# Computed volume per atom and transverse speed of sound for crystals that contain gold

For 13 crystals that contain gold, the volume per atom and transverse speed of sound were computed with MACE-MPA-0 in MACE, and the results appear in the table.

```json
[
  {"crystal": "CoAuSi2 (Pmn2_1)", "volume per atom (Å³)": 14.1, "transverse speed of sound (km/s)": 2.203},
  {"crystal": "In4Co7Au (P2/m)", "volume per atom (Å³)": 14.5, "transverse speed of sound (km/s)": 2.121},
  {"crystal": "NiAu2PdSi4 (Pm)", "volume per atom (Å³)": 15.1, "transverse speed of sound (km/s)": 1.889},
  {"crystal": "GaAu2BiO4 (P-3m1)", "volume per atom (Å³)": 15.5, "transverse speed of sound (km/s)": 1.378},
  {"crystal": "LaAuO2 (Pnnm)", "volume per atom (Å³)": 17.4, "transverse speed of sound (km/s)": 1.799},
  {"crystal": "Sc3AuRu2 (P4/mmm)", "volume per atom (Å³)": 17.6, "transverse speed of sound (km/s)": 2.554},
  {"crystal": "Mn3Au3Sn2 (Amm2)", "volume per atom (Å³)": 18.1, "transverse speed of sound (km/s)": 1.105},
  {"crystal": "Mg2ZnCdAgAu (P-6m2)", "volume per atom (Å³)": 18.9, "transverse speed of sound (km/s)": 1.537},
  {"crystal": "Ag2AuSn (P-6m2)", "volume per atom (Å³)": 20.2, "transverse speed of sound (km/s)": 1.077},
  {"crystal": "NiAu2PdSn4 (P-3m1)", "volume per atom (Å³)": 21.3, "transverse speed of sound (km/s)": 1.651},
  {"crystal": "CuAuSn2 (Pnnm)", "volume per atom (Å³)": 21.7, "transverse speed of sound (km/s)": 1.453},
  {"crystal": "AuSbTe2 (R3m)", "volume per atom (Å³)": 29.0, "transverse speed of sound (km/s)": 1.234},
  {"crystal": "RbAu3Se2 (P-3m1)", "volume per atom (Å³)": 31.7, "transverse speed of sound (km/s)": 0.707}
]
```

- Broadly, the crystals with the higher transverse speeds of sound were those with the smaller volumes per atom.
- Not every pair followed this tendency. Sc3AuRu2 had the higher transverse speed of sound (2.554 km/s against 1.889 km/s for NiAu2PdSi4), yet its volume per atom was larger: 17.6 Å³ against 15.1 Å³.
- A similar departure appeared when NiAu2PdSn4 was set beside GaAu2BiO4. Although the transverse speed of sound of NiAu2PdSn4 was higher, at 1.651 km/s to 1.378 km/s, its volume per atom was larger, at 21.3 Å³ against 15.5 Å³.
- The transverse speed of sound ranged from 0.707 km/s for RbAu3Se2 to 2.554 km/s for Sc3AuRu2.